Table of electron affinity, band gap and mean nearest-neighbour distance for films that contain indium

This table holds 8 films that contain indium. Each row gives the electron affinity, band gap and mean nearest-neighbour distance, calculated with PBE in the unnamed plane-wave code.

| crystal | crystal structure | film | electron affinity (eV) | band gap (eV) | mean nearest-neighbour distance (Å) |
|---|---|---|---|---|---|
| InBPN(11-20) | P3m1 | 8.4 Å | 4.350 | 0.480 | 1.77 |
| YGaIn2N4(010) | Cm | 8.9 Å | 3.783 | 0.623 | 2.05 |
| AlInSbN(11-20) | P3m1 | 3.9 Å | 3.662 | 1.419 | 2.08 |
| AlGaIn3As3N2(010) | Cm | 7.8 Å | 4.280 | 0.725 | 2.16 |
| In2PN(110) | – | 8 Å, N at the surface | 4.625 | 0.209 | 2.29 |
| In2SbP(110) | – | 8 Å, Sb at the surface | 3.630 | 0.644 | 2.60 |
| Al2Ga2InSb5(11-20) | R3m | 4.5 Å | 3.794 | 1.155 | 2.66 |
| In4SbAs3(11-20) | P3m1 | 11.1 Å | 4.226 | 0.591 | 2.68 |

The table shows a trend. The electron affinity is usually smaller in crystals whose band gap is larger. YGaIn2N4(010) has a band gap of 0.623 eV and an electron affinity of 3.783 eV. AlGaIn3As3N2(010) has a larger band gap, 0.725 eV. Its electron affinity, 4.280 eV, is nonetheless larger. This pair goes against the trend. At the top of the electron affinity scale stands In2PN(110), with 4.625 eV. At the bottom stands In2SbP(110), with 3.630 eV. The 4 crystals that contain antimony have a mean electron affinity of 3.828 eV. The others have a mean of 4.260 eV.